**Crystals that contain zirconium: minimum direct gaps**

Calculated values of minimum direct gaps for 8 crystals that contain zirconium are collected in the table. The calculations used G0W0@PBE in VASP. All structures come from an earlier relaxation with r2SCAN, a different method. Mean atomic masses are taken from the formula and are not results of the calculations.

```
crystal            minimum direct gap (eV)  mean atomic mass (u)
NaLaZr2O6 (Amm2)                       5.5                 44.03
Cs2ZrBr6 (Fm-3m)                       5.1                 92.94
Sr2ZrHfO6 (Fm-3m)                      5.1                 54.09
ZrGeO4 (P2_1)                          5.0                 37.98
ZrAl2PbO6 (R32)                        4.5                 44.84
ZrTiSi2O8 (Immm)                       3.1                 26.94
ZrGe3O8 (P-4m2)                        3.0                 36.43
ZrSiC2 (P3m1)                          1.6                 35.83
```

The minimum direct gap is largest for NaLaZr2O6 (5.5 eV) and smallest for ZrSiC2 (1.6 eV). On the whole, the crystals with a larger minimum direct gap are also those with a higher mean atomic mass, with some exceptions.

Compare NaLaZr2O6 with Cs2ZrBr6: NaLaZr2O6 has the larger minimum direct gap, 5.5 eV against 5.1 eV, and still its mean atomic mass (44.03 u) is lower than that of Cs2ZrBr6 (92.94 u). Cs2ZrBr6 and ZrGeO4 have nearly the same minimum direct gap, 5.1 eV and 5.0 eV, yet clearly different values of mean atomic mass: 92.94 u and 37.98 u.